# Maximum zone-centre phonon frequency without LO shift and transverse speed of sound of crystals that contain silicon

Listed below are the maximum zone-centre phonon frequency without LO shift and transverse speed of sound of 8 crystals that contain silicon. The values were calculated with UPET 0.3.1 at the PET-OMat-S level.

| crystal | max. phonon at Γ, no LO shift (cm⁻¹) | transverse speed of sound (km/s) |
|---|---|---|
| ZrNb2IrSi4 (Pm) | 449.3 | 2.892 |
| ZrHfSiC (P4/mmm) | 445.7 | 2.914 |
| WSi2 (I4/mmm) | 433.7 | 4.061 |
| Ni3IrSi4 (Pm) | 422.3 | 3.087 |
| TiVSi2 (Immm) | 401.4 | 2.910 |
| NiPdSi2 (Pmm2) | 373.6 | 2.740 |
| CoNi2W2Si4 (P3m1) | 364.6 | 2.460 |
| HfNiPt2Si4 (Pm) | 360.5 | 1.866 |

Crystals with a higher transverse speed of sound tend to show a higher maximum zone-centre phonon frequency without LO shift as well. An exception is provided by Ni3IrSi4 and ZrNb2IrSi4: Ni3IrSi4 has the higher transverse speed of sound (3.087 km/s against 2.892 km/s), yet its maximum zone-centre phonon frequency without LO shift is lower (422.3 cm⁻¹ against 449.3 cm⁻¹). A mean maximum zone-centre phonon frequency without LO shift of 380.2 cm⁻¹ is found for the 4 crystals that contain nickel, and of 432.5 cm⁻¹ for the others. With 449.3 cm⁻¹, the maximum zone-centre phonon frequency without LO shift of ZrNb2IrSi4 is the highest in the set. The lowest maximum zone-centre phonon frequency without LO shift, 360.5 cm⁻¹, is calculated for HfNiPt2Si4.